This table summarizes density and mean nearest-neighbour distance of 8 crystals of three elements, as computed at the PBE level with VASP. No calculation enters the mean atomic mass, which is fixed by the formula.

```
crystal    structure  mean atomic mass (u)  density (g/cm³)  mean nearest-neighbour distance (Å)
Al2SbP            Pm                  51.7            3.420                               2.4655
CaHI        P6_3/mmc                  56.0            4.102                               2.6744
La2NiO4         Cmce                  57.2            6.925                               2.1697
CoMo6Se8         R-3                  84.4            6.994                               2.5179
CeAg2As2       P-3m1                 101.1            7.502                               2.7446
Al2Cu3Pt3       R-3m                 103.7           11.631                               2.5290
Ba3Cd2Bi3      P-4m2                 158.0            6.603                               3.4945
Pb3Te2Se        P3m1                 159.3            5.991                               3.0155
```

Across the set, mean nearest-neighbour distance spans 2.1697 Å (La2NiO4) to 3.4945 Å (Ba3Cd2Bi3). Where the mean nearest-neighbour distance is larger, the mean atomic mass is usually higher too. An exception is CaHI, whose mean nearest-neighbour distance of 2.6744 Å exceeds that of CoMo6Se8 (2.5179 Å), yet whose mean atomic mass (56.0 u) is lower than that of CoMo6Se8 (84.4 u).

With PBE, calculated volumes tend to be slightly too large, which makes densities slightly too low.